Crystals that contain lead and their calculated bulk modulus and density

The entries in the table are the bulk modulus and density of 8 crystals that contain lead, computed with r2SCAN in VASP 6.6.1.

```
crystal,structure,bulk modulus (GPa),density (g/cm³)
RbPbBr3,cubic perovskite,21.87,4.269
Pb4TeSe3,Cmmm,48.90,8.040
Sn3PbSeS3,P4/mmm,57.95,5.943
BeAg2PbS4,I-42m,62.91,5.325
CuPbPF,P4/mmm,67.10,7.063
Ba2TiPbO6,P4mm,126.43,7.100
SnPbO3,cubic perovskite,177.38,9.235
BaGe2PbO6,Fm-3m,179.22,8.309
```

The bulk modulus and the density go roughly hand in hand: a higher bulk modulus usually comes with a higher density. BeAg2PbS4 and Pb4TeSe3 go against this trend. BeAg2PbS4 has the higher bulk modulus of the two (62.91 GPa against 48.90 GPa), yet its density, 5.325 g/cm³, is lower than that of Pb4TeSe3, 8.040 g/cm³.